Values of effective hole mass and formation energy were computed with PBE in VASP 6.6.1 for 8 crystals of space group C2 that contain oxygen. They are listed below. Unlike the other columns, the mean atomic mass is not calculated but taken from the formula.

```
crystal,mean atomic mass (u),hole mass (mₑ),formation energy (eV/atom)
NaLiB2O4,14.44,3.1,-2.2542
InB3O6,24.32,2.7,-2.2121
V2MnAuO7,42.34,2.6,-1.8046
LuB3O6,30.34,2.5,-2.7781
Mg3ZnGe4O12,31.04,2.1,-1.9994
CdSi2PbO7,44.34,1.7,-1.9392
Si2TeO3,38.63,1.5,-1.9855
Na2BiSbO4,55.09,1.0,-1.4504
```

Crystals with a larger effective hole mass mostly have a lower mean atomic mass. The trend is broken by V2MnAuO7 and Mg3ZnGe4O12. With 2.6 mₑ, V2MnAuO7 has a larger effective hole mass than Mg3ZnGe4O12 with 2.1 mₑ, but the mean atomic mass of V2MnAuO7 (42.34 u) is higher than that of Mg3ZnGe4O12 (31.04 u).

The effective hole mass is largest for NaLiB2O4 (3.1 mₑ) and smallest for Na2BiSbO4 (1.0 mₑ). The 3 crystals that contain boron have a mean effective hole mass of 2.8 mₑ. For the others, the mean is 1.8 mₑ.